### Crystals that contain silver: elastic constant C13, transverse speed of sound and volume per atom

Below are 9 crystals that contain silver. We calculated their elastic constant C13, transverse speed of sound and volume per atom with PET-OMat-S+D3(BJ), using UPET 0.3.1. These calculations do not show whether all of these crystals can be made. Some exist only on paper.

```
crystal     structure  C13 (GPa)  transverse speed of sound (km/s)  volume per atom (Å³)
TlAgHg2Te4      I-42m       33.7                             1.313                34.969
InAgHg2Te4      I-42m       36.1                             1.385                34.330
AlAgHg2Te4      I-42m       38.2                             1.441                32.484
Al2CuAgTe4      I-42m       45.0                             1.767                28.373
LiAgCl2           R3m       26.3                             1.102                22.627
ZnAgPS4           I-4       37.1                             1.952                21.459
Hf2AgIrSn2        R3m       85.9                             2.103                21.430
LiGa2AgS4       I-42m       46.1                             2.394                20.184
K3Cr2AgO8       P-3m1       19.9                             1.910                15.987
```

Crystals with a higher elastic constant C13 tend to have a higher transverse speed of sound as well. Compare InAgHg2Te4 (elastic constant C13 36.1 GPa, transverse speed of sound 1.385 km/s) with K3Cr2AgO8 (elastic constant C13 19.9 GPa, transverse speed of sound 1.910 km/s). InAgHg2Te4 has the higher elastic constant C13, yet the lower transverse speed of sound. Hf2AgIrSn2 has the highest elastic constant C13 in the table, with 85.9 GPa. K3Cr2AgO8 has the lowest elastic constant C13, with 19.9 GPa.